Crystals of two elements: computed densities of states near the Fermi level

We calculated the densities of states near the Fermi level of 11 crystals of two elements. The method was rSCAN, and the program was VASP 6.6.1. The results are in the table. A prior relaxation with PBEsol supplied the crystal structures. The mean atomic mass was not a result of the calculations. It followed from the formula.

| crystal | structure | DOS within 0.2 eV of the Fermi level (states/eV per atom) | mean atomic mass (u) |
|---|---|---|---|
| TiSi2 | Fddd | 0.341 | 34.68 |
| W2Mo | CdI2 type | 0.448 | 154.54 |
| TaN | rock salt | 0.355 | 97.48 |
| SiGe | I-4m2 | 0.340 | 50.36 |
| SrPd5 | P6/mmm | 0.877 | 103.29 |
| PdSi | P2_13 | 0.311 | 67.25 |
| Pt2Si | P6_3/mmc | 0.389 | 139.41 |
| NiSi | Pnma | 0.245 | 43.39 |
| Nb5W | P2/m | 1.161 | 108.06 |
| WMo5 | P2/m | 0.539 | 110.60 |
| InAu | CsCl type | 0.420 | 155.89 |

Of all the crystals, Nb5W reached the highest density of states near the Fermi level: 1.161 states/eV per atom. NiSi had the lowest density of states near the Fermi level: 0.245 states/eV per atom. Mean atomic mass and density of states near the Fermi level tended to rise together. A higher mean atomic mass usually came with a higher density of states near the Fermi level. InAu went against this. Its mean atomic mass was higher than that of Nb5W (155.89 u against 108.06 u). Yet its density of states near the Fermi level was lower: 0.420 states/eV per atom against 1.161 states/eV per atom. Among the crystals that contain silicon, 5 in all, the density of states near the Fermi level averaged 0.325 states/eV per atom. The remaining crystals averaged 0.633 states/eV per atom.